Crystals that contain lead: onset of strong absorption, refractive index at 589 nm and transverse speed of sound

Below are r2SCAN results for 6 crystals that contain lead. The calculations were run in VASP and give the onset of strong absorption, refractive index at 589 nm and transverse speed of sound of each crystal.

| crystal | onset of absorption above 10 per μm (eV) | refractive index at 589 nm | transverse speed of sound (km/s) |
|---|---|---|---|
| PbSe (rock salt) | 1.688 | 5.490 | 1.915 |
| Ti2SnPbO6 (I4mm) | 2.809 | 2.711 | 2.598 |
| CsPbI3 (Cmcm) | 2.973 | 2.411 | 1.127 |
| PbTiO3 (cubic perovskite) | 3.056 | 2.986 | 3.587 |
| ZrTiPb2O6 (P4/mmm) | 3.403 | 2.771 | 3.404 |
| TaAlPb2O6 (P4/mmm) | 3.812 | 2.575 | 3.466 |

In this table, transverse speed of sound and onset of strong absorption mostly rise together. A few crystals may depart from this. PbSe and CsPbI3 run against this trend. PbSe has the higher transverse speed of sound (1.915 km/s against 1.127 km/s). Yet its onset of strong absorption is lower, at 1.688 eV against 2.973 eV. The 3 crystals that contain titanium have a mean transverse speed of sound of 3.196 km/s. For the others, the mean is 2.169 km/s.